**Density, minimum direct gap and formation energy for a set of crystals that contain selenium**

For this exercise I calculated the density, minimum direct gap and formation energy of 10 crystals that contain selenium with r2SCAN+rVV10, running the unnamed code, and collected the results in the table below.

```
crystal,structure,density (g/cm³),minimum direct gap (eV),formation energy (eV/atom)
Sn4Te2SeS,Pm,5.940,0.9,-0.374
Se2C,Pna2_1,3.223,2.5,0.682
WMoSe4,Pmma,7.977,1.3,-0.687
RuTeSe,Pmn2_1,8.290,1.4,-0.453
FeAsSe,P2_1/c,7.477,0.8,-0.242
ZrPtSe4,P2/m,7.092,0.8,-0.909
Bi2Te2Se,R-3m,7.579,0.5,-0.343
Ga4TeSe2S,P3m1,4.918,1.1,-0.607
InGeBi3Se7,P3m1,6.985,0.8,-0.435
WPbSe4,I4_1/a,6.832,0.8,-0.295
```

The density and minimum direct gap columns show no clear relation to each other.